Calculated density and minimum direct gap of crystals of space group I-4m2

Calculations with PBE in VASP 6.6.1 were carried out for 9 crystals of space group I-4m2. The resulting density and minimum direct gap are summarized in the table.

| crystal | density (g/cm³) | minimum direct gap (eV) |
|---|---|---|
| NaAlH4 | 1.22 | 2.3 |
| Al5As4P | 3.36 | 1.6 |
| MgZn2SeS2 | 3.71 | 1.9 |
| Si5Ge | 2.82 | 0.6 |
| ZnCd2Te3 | 5.49 | 0.7 |
| Zn2CdS3 | 4.27 | 1.5 |
| HfTiGe2O8 | 6.09 | 2.9 |
| Al5AsP4 | 2.59 | 1.7 |
| Si2Sn | 3.85 | 0.3 |

The density is highest for HfTiGe2O8 (6.09 g/cm³) and lowest for NaAlH4 (1.22 g/cm³). For the crystals considered here, minimum direct gap and density vary largely independently of each other. A mean density of 2.39 g/cm³ is obtained for the 3 crystals that contain aluminium, and one of 4.37 g/cm³ for the rest.